Change in volume per atom and distance to the site's neighbours of point defects in crystals that contain tantalum

For 13 point defects in crystals that contain tantalum the calculated change in volume per atom and distance to the site's neighbours are given below. The calculations used PBEsol and were run in VASP.

```
crystal	crystal structure	defect	change in volume (%)	mean distance to neighbours (Å)
Ta	bcc	Sc-doped, cell of 32 atoms	0.5	2.901
TaAl3	I4/mmm	V-doped, cell of 36 atoms	-0.8	2.777
Ta4GaSe8	F-43m	25% Nb	0.2	2.755
TaNb3CN3	Pmm2	16.7% O	0.3	2.245
Ti2TaAlC2	P6_3/mmc	8.33% Mg	0.9	2.235
TaNbN2	Pmm2	6.25% C	0.3	2.218
Ta3NbC2	P2/m	6.25% B	0.3	2.211
TiTaWN3	P3m1	C-doped, cell of 24 atoms	0.4	2.197
Ti4TaC5	R-3m	20% N	-0.9	2.185
CaTaAlO5	C2/c	Cd-doped, cell of 32 atoms	3.7	2.100
TaVO5	P2_1/m	5% N	0.6	1.982
Ta2O5	Pbam	12.5% W	-0.3	1.881
TaSiC2	P3m1	11.1% B	-1.7	1.767
```

Knowing the change in volume per atom of a crystal here says little about its distance to the site's neighbours. Among the 3 crystals that contain oxygen, the mean distance to the site's neighbours is 1.988 Å, compared with 2.349 Å for the remaining ones.